Selected crystals of space group P3m1: calculated band gaps

This table contains calculated band gaps for 9 crystals of space group P3m1. Method: r2SCANh. Code: the unnamed code. The geometries were taken from a prior relaxation with r2SCAN. The mean atomic mass is fixed by the formula and does not depend on the calculations.

```json
[
  {"crystal": "Ga5InP6", "mean atomic mass (u)": 54.1, "band gap (eV)": 1.8},
  {"crystal": "Mg2Zn2SeS3", "mean atomic mass (u)": 44.3, "band gap (eV)": 3.1},
  {"crystal": "Al5GaAs3P3", "mean atomic mass (u)": 43.5, "band gap (eV)": 2.1},
  {"crystal": "ScIn5N6", "mean atomic mass (u)": 58.6, "band gap (eV)": 1.1},
  {"crystal": "Sc3Ga2InN6", "mean atomic mass (u)": 39.4, "band gap (eV)": 2.1},
  {"crystal": "ScGa5N6", "mean atomic mass (u)": 39.8, "band gap (eV)": 3.2},
  {"crystal": "Ga5InN6", "mean atomic mass (u)": 45.6, "band gap (eV)": 1.9},
  {"crystal": "ScAl5N6", "mean atomic mass (u)": 22.0, "band gap (eV)": 4.2},
  {"crystal": "Ga5InSb6", "mean atomic mass (u)": 99.5, "band gap (eV)": 0.5}
]
```

No crystal in the table exceeds ScAl5N6 in band gap (4.2 eV), and none falls below Ga5InSb6 (0.5 eV). Crystals with a higher mean atomic mass tend to have a smaller band gap.

Counter to this, Mg2Zn2SeS3 combines a higher mean atomic mass than Sc3Ga2InN6 (44.3 u against 39.4 u) with a larger band gap (3.1 eV against 2.1 eV). In the series ScAl5N6 4.2 eV, ScGa5N6 3.2 eV, ScIn5N6 1.1 eV, only one element changes, descending its group, and the band gap falls at every step. Mean band gap: 1.5 eV for the 5 crystals that contain indium, 3.2 eV for the rest.